### Table of distance to the site's neighbours and change in volume per atom for silicon-doped crystals that contain nitrogen

Below are 16 silicon-doped crystals that contain nitrogen. For each, the distance to the site's neighbours and change in volume per atom are given. The values come from PBEsol calculations in VASP 6.6.1.

```
crystal     crystal structure                                                                defect  mean distance to neighbours (Å)  change in volume (%)
Al2GaBP3N                Amm2                                            Si-doped, cell of 32 atoms                             2.35                 3.900
Cs4NCl                  P-43m                                            Si-doped, cell of 24 atoms                             3.51                 7.149
Sc2Al2InN5               C2/m                                            Si-doped, cell of 30 atoms                             2.44                 6.106
AlIn2N3                  P3m1                                            Si-doped, cell of 36 atoms                             1.84                 0.150
Ga2InN3                  P3m1                                            Si-doped, cell of 36 atoms                             1.81                -0.249
AlGa4N5                   R3m                                            Si-doped, cell of 40 atoms                             1.79                -0.296
InBSbN                   P3m1  Si-doped, −1.2% biaxial strain in the (0001) plane, cell of 36 atoms                             2.07                -0.680
Sc2AlN3                 P-3m1                                            Si-doped, cell of 24 atoms                             2.02                -1.431
YSc2GaN4                 Pmmm                                            Si-doped, cell of 32 atoms                             2.50                 4.801
SrMg2N2                  P4mm                                            Si-doped, cell of 40 atoms                             2.74                 3.388
AlGaIn2N4                P3m1                                            Si-doped, cell of 32 atoms                             1.84                 0.054
GaIn3N4                  P3m1                                            Si-doped, cell of 32 atoms                             2.43                 3.694
Al3P2N                   C222                                            Si-doped, cell of 24 atoms                             2.43                 6.327
Sc3InN4                P4/mmm                                            Si-doped, cell of 32 atoms                             2.06                -2.644
Sc3Te3N                 P-62m                                            Si-doped, cell of 28 atoms                             2.67                 1.746
YGa3N4                   P3m1                                            Si-doped, cell of 32 atoms                             1.80                -0.533
```

As a rule, the distance to the site's neighbours is larger where the change in volume per atom is larger. The rule is not strict. Compare Si-doped Al3P2N and Si-doped SrMg2N2. The change in volume per atom of Si-doped Al3P2N is larger: 6.327 % against 3.388 %. But its distance to the site's neighbours is smaller: 2.43 Å against 2.74 Å. The distance to the site's neighbours is largest for Si-doped Cs4NCl, 3.51 Å, and smallest for Si-doped AlGa4N5, 1.79 Å.